The following table reports calculated band gap and net spin moment per atom for 8 crystals of space group C2/m that contain fluorine, obtained with PBE in VASP.

| crystal | band gap (eV) | net moment per atom (μB) |
|---|---|---|
| KCrF3 | 0.226 | 0.8 |
| Na2CrFeF6 | 0.000 | 0.8 |
| Na2FeCoF6 | 0.000 | 0.7 |
| AlGaFe2F10 | 0.579 | 0.6 |
| K2MgFeF6 | 0.310 | 0.4 |
| PtMoPb2F12 | 0.237 | 0.1 |
| Na2VF6 | 0.000 | 0.1 |
| Li2Cu3F6 | 0.000 | 0.1 |

Separating the 3 crystals that contain sodium from the rest gives mean values of the band gap of 0.000 eV and 0.270 eV, respectively. The net spin moment per atom does not follow the band gap in any clear way across the table.